### The formation energy and birefringence of crystals that contain oxygen

The table below lists the formation energy and birefringence of 6 crystals that contain oxygen, all calculated with PBE in VASP 6.6.1.

| crystal | structure | formation energy (eV/atom) | birefringence, extraordinary less ordinary index |
|---|---|---|---|
| Sr2HfSnO6 | P4/m | -2.81 | 0.0048 |
| CO2 | P6_222 | -0.61 | -0.0030 |
| LuAlO3 | R-3c | -3.32 | -0.0423 |
| Ca4SO3 | Pm-3m | -2.54 | 0.0000 |
| NaLiZrMoO6 | R3 | -2.43 | -0.0235 |
| ZrTiSiSnO8 | I-4m2 | -2.48 | 0.1403 |

Of all the crystals in the table, ZrTiSiSnO8 has the highest birefringence, 0.1403, and LuAlO3 the lowest, -0.0423. Between the formation energy and the birefringence no clear relation can be seen in this table.